The following table gives calculated density and volume per atom for 11 crystals that contain barium. The calculations used SevenNet-l3i5 and were carried out with SevenNet 0.13.0. Mean atomic masses are included for reference. They follow from the formula of each crystal.

```
crystal     structure  mean atomic mass (u)  density (g/cm³)  volume per atom (Å³)
BaCdSeO            Pm                  86.2             5.76                 24.85
BaGaCu2          R-3m                  83.5             6.02                 23.06
BaPtSi3          I4mm                  83.3             6.90                 20.05
BaSnS3           P4mm                  70.4             4.16                 28.15
Ba3W2O8          R-3m                  69.8             6.51                 17.80
BaSrHf2O6        Amm2                  67.8             7.75                 14.52
BaS2             C2/c                  67.2             3.67                 30.42
Ba3Ti2PbO9       Amm2                  57.3             6.67                 14.25
Ba2FeTeO6       Fm-3m                  55.4             6.45                 14.27
BaZrO3           Imma                  55.3             5.97                 15.40
Ba2SrTi3O9     P4/mmm                  43.3             5.60                 12.85
```

Within the table, the volume per atom is largest for BaS2, at 30.42 Å³, and smallest for Ba2SrTi3O9, at 12.85 Å³. A higher mean atomic mass goes, for most of the crystals, with a larger volume per atom. The tendency does not hold for BaPtSi3 and BaS2. Although the mean atomic mass of BaPtSi3 is higher (83.3 u compared with 67.2 u), its volume per atom, 20.05 Å³, is smaller than that of BaS2, 30.42 Å³. BaSrHf2O6 and BaS2 differ little in the mean atomic mass, at 67.8 u and 67.2 u, but their volume per atom, 14.52 Å³ and 30.42 Å³, is distinctly different. Of the crystals listed, 7 contain oxygen. Their mean volume per atom is 16.28 Å³, against 25.42 Å³ for the remainder.